### Calculated net spin moment per atom and formation energy of crystals that contain oxygen

The table below lists the calculated net spin moment per atom and formation energy of 10 crystals that contain oxygen, obtained with PBEsol in GPAW 26.7.0. Only the mean atomic mass was obtained without calculation, simply from the formula.

```
crystal             mean atomic mass (u)  net moment per atom (μB)  formation energy (eV/atom)
Hf2NbVO8 (C222)                     52.4                       0.2                     -2.9871
NbVO4 (Cmmm)                        34.6                       0.3                     -2.5377
MnAlBi2O6 (R3)                      59.6                       0.4                     -1.7433
Ca2ZnCoSi4O12 (C2)                  25.4                       0.1                     -2.5447
TiFeSb2O6 (Pmm2)                    44.3                       0.4                     -1.6796
TaVO4 (P-4m2)                       49.3                       0.3                     -2.4851
FeO (rock salt)                     35.9                       2.0                     -0.8484
VMnO3 (R3c)                         30.8                       1.2                     -1.9126
CrSnO4 (Cmmm)                       39.1                       0.3                     -1.7737
MnIn2O4 (spinel)                    49.8                       0.7                     -1.5083
```

Net spin moment per atom and formation energy tend to move together here, a larger net spin moment per atom mostly coming with a higher formation energy. VMnO3 runs against this trend. Its net spin moment per atom is larger than that of TiFeSb2O6 (1.2 μB against 0.4 μB), yet its formation energy is lower (-1.9126 eV/atom against -1.6796 eV/atom).

The 4 crystals that contain vanadium have a mean formation energy of -2.4806 eV/atom. The others average -1.6830 eV/atom. The formation energy ranges from -2.9871 eV/atom for Hf2NbVO8 up to -0.8484 eV/atom for FeO.